## Crystals that contain copper and their calculated volume per atom and maximum atomic spin moment

Calculated values of the volume per atom and maximum atomic spin moment are reported here for 18 crystals that contain copper. All calculations used PBEsol as implemented in the unnamed plane-wave code.

```
crystal               volume per atom (Å³)  max. spin moment of an atom (μB)
Mg14FeCuO16 (P4/mmm)                 9.393                              3.56
InFe3Cu4 (Pmmm)                     12.366                              2.52
Sr3Fe2CuO6 (P4/mmm)                 12.830                              2.49
CoCuPt2 (Pmmm)                      13.123                              1.99
Co3Ni2Cu3 (P2/m)                    10.741                              1.70
Co2CuAg (Cm)                        12.327                              1.66
CoCu4Ag2Rh (P4/nmm)                 12.922                              1.60
CoCu3 (Cmcm)                        11.125                              1.55
CoCuAgSn (R3m)                      14.892                              1.41
GaCoCuRu (P4mm)                     12.125                              1.11
CuMoF6 (R-3)                        13.221                              0.81
Ta4Co6CuRu (Cm)                     12.725                              0.79
Cu2As2O7 (C2/m)                     12.421                              0.56
Zn2Cu3O5 (R-3m)                      9.381                              0.52
TiCu7 (Fm-3m)                       12.027                              0.47
Cu4SiGeO8 (I-4)                     11.492                              0.47
Mg3Zn2CuO6 (P3m1)                   11.723                              0.31
NiCu (CsCl type)                    10.828                              0.18
```

The volume per atom ranges from 9.381 Å³ for Zn2Cu3O5 to 14.892 Å³ for CoCuAgSn. No clear relation between maximum atomic spin moment and volume per atom is evident in this table. For the 3 crystals that contain silver, the volume per atom averages 13.380 Å³. The remaining crystals average 11.701 Å³.